Calculated values of density of states near the Fermi level and mean nearest-neighbour distance for crystals of four elements

The table below lists the density of states near the Fermi level and mean nearest-neighbour distance of 8 crystals of four elements, which I calculated with r2SCAN in the unnamed code. Unlike the other columns, the mean atomic mass was not calculated but obtained from the formula.

```
crystal	DOS within 0.2 eV of the Fermi level (states/eV per atom)	mean atomic mass (u)	mean nearest-neighbour distance (Å)
KScCuO3 (Imm2)	0.2	32.6	1.99
Ti3Al2MoN2 (P3m1)	0.4	40.2	2.26
YbZrWO6 (P4mm)	0.7	60.5	2.00
Nb3CoPd2Ge3 (Amm2)	0.7	85.4	2.49
ZrHf2WN4 (Cmmm)	0.3	86.0	2.24
ZrHf2TiN2 (Amm2)	0.4	87.3	2.17
In3Cu2Ag2Sn (Pmm2)	0.3	100.8	2.70
InAg4Sn2Sb (I4/mmm)	0.5	113.2	2.85
```

The mean nearest-neighbour distance ranges from 1.99 Å for KScCuO3 to 2.85 Å for InAg4Sn2Sb. Looking at the mean atomic masses and mean nearest-neighbour distances together, a higher mean atomic mass is mostly accompanied by a larger mean nearest-neighbour distance. The tendency does not hold for ZrHf2TiN2 and Ti3Al2MoN2. The mean atomic mass of ZrHf2TiN2 is higher (87.3 u, against 40.2 u for Ti3Al2MoN2). Its mean nearest-neighbour distance is smaller (2.17 Å, against 2.26 Å).